The table contains 13 crystals of space group Immm together with their formation energy, density and mean nearest-neighbour distance, which were calculated with PBEsol in VASP.

| crystal | formation energy (eV/atom) | density (g/cm³) | mean nearest-neighbour distance (Å) |
|---|---|---|---|
| Ba2SrCaO8 | -1.9550 | 5.032 | 1.8491 |
| ZrNbB4 | -0.9371 | 6.585 | 2.0229 |
| AlGa2N3 | -0.5738 | 6.376 | 2.0661 |
| Th2FeN3 | -1.4650 | 11.340 | 2.1094 |
| Ca2Mg2CdO5 | -2.5116 | 4.513 | 2.1987 |
| Zr2HfC3 | -0.9644 | 8.746 | 2.3177 |
| NiAsSe | -0.1055 | 6.662 | 2.3519 |
| Fe3Pd | 0.0799 | 9.228 | 2.4650 |
| CrGe2SeS2 | -0.2535 | 5.090 | 2.5856 |
| TiTaGe2 | -0.3578 | 9.727 | 2.5957 |
| CoNi2Sn6 | -0.2151 | 8.408 | 2.6602 |
| Ge2PbS3 | -0.3238 | 5.822 | 2.6788 |
| Al3Ga2 | 0.0115 | 4.409 | 2.7775 |

I found that a higher formation energy usually went together with a larger mean nearest-neighbour distance. An exception to this was Fe3Pd: its formation energy (0.0799 eV/atom) was higher than that of Ge2PbS3 (-0.3238 eV/atom), but its mean nearest-neighbour distance (2.4650 Å) was smaller than that of Ge2PbS3 (2.6788 Å). ZrNbB4 and Ca2Mg2CdO5 likewise went against the tendency. In our results ZrNbB4 showed the higher formation energy (-0.9371 eV/atom versus -2.5116 eV/atom) together with a smaller mean nearest-neighbour distance (2.0229 Å versus 2.1987 Å).